Effective electron mass and minimum direct gap for a set of crystals that contain tellurium

This entry records calculated effective electron mass and minimum direct gap for 16 crystals that contain tellurium. All values were obtained with r2SCAN+D4 as implemented in VASP 6.6.1. The geometries were not relaxed in these calculations but taken from an earlier relaxation with PBE+D3(BJ).

```
crystal       structure  electron mass (mₑ)  minimum direct gap (eV)
Ga5InTe6             Cm                0.22                      1.0
Al8Te3Se3S2        P3m1                0.54                      1.8
Ga3InTeSe3         P3m1                0.12                      0.8
Al4TeSe2S           R3m                0.42                      1.9
In4TeSeS2          P3m1                0.11                      0.4
BiSbTeSe2           R3m                0.14                      0.6
Bi2Sb2Te3Se3         Pm                0.15                      0.5
GaInTeSe          P-6m2                0.10                      0.7
Bi2Sb2Te3Se3         Cm                0.15                      0.4
CuTe2Cl          P2_1/c                0.57                      0.9
In6TeSe4S            Cm                0.11                      0.8
BiSbTe2S            R3m                0.39                      0.7
Bi2Te2S            R-3m                0.08                      0.3
Bi3SbTe6             Cm                0.10                      0.3
CuTe2I           P2_1/c                0.56                      0.9
Bi5SbTe5Se4          Cm                0.19                      0.3
```

A larger effective electron mass generally goes together with a larger minimum direct gap in this table. The tendency does not hold for Bi5SbTe5Se4 and GaInTeSe. Although the effective electron mass of Bi5SbTe5Se4 is larger (0.19 mₑ, compared with 0.10 mₑ), its minimum direct gap of 0.3 eV is smaller than the 0.7 eV of GaInTeSe. Likewise, Bi2Sb2Te3Se3 (Pm) does not follow the tendency when set beside In6TeSe4S. Its effective electron mass is larger (0.15 mₑ against 0.11 mₑ for In6TeSe4S), and yet its minimum direct gap (0.5 eV) is smaller than that of In6TeSe4S (0.8 eV). The largest effective electron mass in the table belongs to CuTe2Cl, at 0.57 mₑ. The smallest belongs to Bi2Te2S, at 0.08 mₑ.